Using rSCAN as implemented in VASP 6.6.1, the band gap and effective electron mass of 8 crystals that contain carbon were calculated. The results are shown below. The calculations start from structures that had been relaxed beforehand with PBEsol.

| crystal | structure | band gap (eV) | electron mass (mₑ) |
|---|---|---|---|
| AlC2N | P222_1 | 0.903 | 0.6 |
| GaC2N | P222_1 | 0.950 | 0.6 |
| Si7GeC8 | R3m | 1.902 | 0.5 |
| ZnCO3 | R-3c | 4.317 | 0.7 |
| CaZnC2O6 | R-3 | 4.713 | 1.0 |
| BaCO3 | Pnma | 4.949 | 0.9 |
| SrCO3 | Pnma | 4.984 | 1.0 |
| CaCO3 | R-3c | 5.684 | 1.9 |

Taken as a whole, the table shows a tendency for the band gap to be larger in crystals whose effective electron mass is larger. For AlC2N (effective electron mass 0.6 mₑ, band gap 0.903 eV) and Si7GeC8 (effective electron mass 0.5 mₑ, band gap 1.902 eV), the tendency fails: the larger effective electron mass belongs to AlC2N, yet its band gap is smaller. At 1.9 mₑ, the effective electron mass of CaCO3 is the largest listed here. The smallest value, 0.5 mₑ, is that of Si7GeC8.